**Computed density of states near the Fermi level and net spin moment per atom for crystals that contain tantalum**

The density of states near the Fermi level and net spin moment per atom of the 6 crystals that contain tantalum in the following table are calculated values, obtained with PBEsol as implemented in CP2K 2026.2. The calculations start from structures that had already been relaxed with PBE+D3(BJ). The mean atomic mass listed in the table is not a result of the calculations but follows directly from the chemical formula.

<table>
<tr><th>crystal</th><th>DOS within 0.2 eV of the Fermi level (states/eV per atom)</th><th>net moment per atom (μB)</th><th>mean atomic mass (u)</th></tr>
<tr><td>TaFeS4 (P-6m2)</td><td>0.877</td><td>0.00</td><td>60.84</td></tr>
<tr><td>TaReSe3S (P3m1)</td><td>0.742</td><td>0.02</td><td>106.02</td></tr>
<tr><td>TaReSeS3 (P3m1)</td><td>0.720</td><td>0.02</td><td>90.39</td></tr>
<tr><td>TaVS4 (P-6m2)</td><td>0.623</td><td>0.13</td><td>60.02</td></tr>
<tr><td>TaVSe4 (P-6m2)</td><td>0.629</td><td>0.14</td><td>91.30</td></tr>
<tr><td>TaMnS4 (P-6m2)</td><td>0.685</td><td>0.20</td><td>60.69</td></tr>
</table>

The net spin moment per atom ranges from 0.00 μB for TaFeS4 up to 0.20 μB for TaMnS4. There is a general tendency for the net spin moment per atom to be smaller in crystals whose density of states near the Fermi level is higher. TaMnS4 and TaVS4 go against this: TaMnS4 has the higher density of states near the Fermi level of the two (0.685 states/eV per atom against 0.623 states/eV per atom), yet its net spin moment per atom is larger (0.20 μB against 0.13 μB).